### Computed minimum direct gap, ionisation energy and electron affinity for films with (001) faces

The table covers 9 films with (001) faces. Each row gives the minimum direct gap, ionisation energy and electron affinity as calculated with r2SCAN+rVV10 in VASP. All geometries come from an earlier relaxation with PBE.

```
crystal	crystal structure	film	minimum direct gap (eV)	ionisation energy (eV)	electron affinity (eV)
Cs2CdF4(001)	I4/mmm	22.3 Å	5.2	5.863	1.24
ZrTiO4(001)	P2_1	10.3 Å	3.0	4.471	1.47
Sr2ZrHfO6(001)	P2_1/c	11.7 Å	4.1	6.045	1.91
MgS(001)	rock salt	13.1 Å	3.8	5.806	2.46
KSbS2(001)	C2/c	5.9 Å	1.7	5.079	3.37
PbTe(001)	rock salt	9.8 Å	1.1	4.780	3.68
TiO2(001)	I4_1/amd	12.1 Å	2.1	6.514	4.80
TiGe2O6(001)	C2	5.9 Å	3.3	8.142	4.92
SnO2(001)	rutile	6.5 Å	1.2	7.246	6.10
```

The extremes of the minimum direct gap are Cs2CdF4(001) at 5.2 eV and PbTe(001) at 1.1 eV. The minimum direct gap and the electron affinity tend to move in opposite directions in this table. TiGe2O6(001) has a larger minimum direct gap than KSbS2(001) (3.3 eV vs. 1.7 eV), yet the electron affinity of TiGe2O6(001) is larger: 4.92 eV vs. 3.37 eV.